The table holds the Poisson's ratio and elastic constant C13 of 8 crystals that contain phosphorus. All values are my own calculations with rev-vdW-DF2, run in Quantum ESPRESSO 7.5.

| crystal | structure | Poisson's ratio | C13 (GPa) |
|---|---|---|---|
| PCl3 | P6_3 | 0.278 | 6.2 |
| AlSnPS | P3m1 | 0.238 | 15.7 |
| AlSiPS | P3m1 | 0.244 | 12.6 |
| GaP | P-6m2 | 0.269 | 8.7 |
| PBr3 | P6_3 | 0.254 | 5.7 |
| PI3 | P6_3 | 0.208 | 5.0 |
| P2Te2Se | R-3m | 0.228 | 20.4 |
| BP | P6_3/mmc | 0.226 | -0.7 |

Knowing the elastic constant C13 of a crystal in this table tells me little about its Poisson's ratio. The Poisson's ratio drops steadily along PCl3 0.278, PBr3 0.254, PI3 0.208.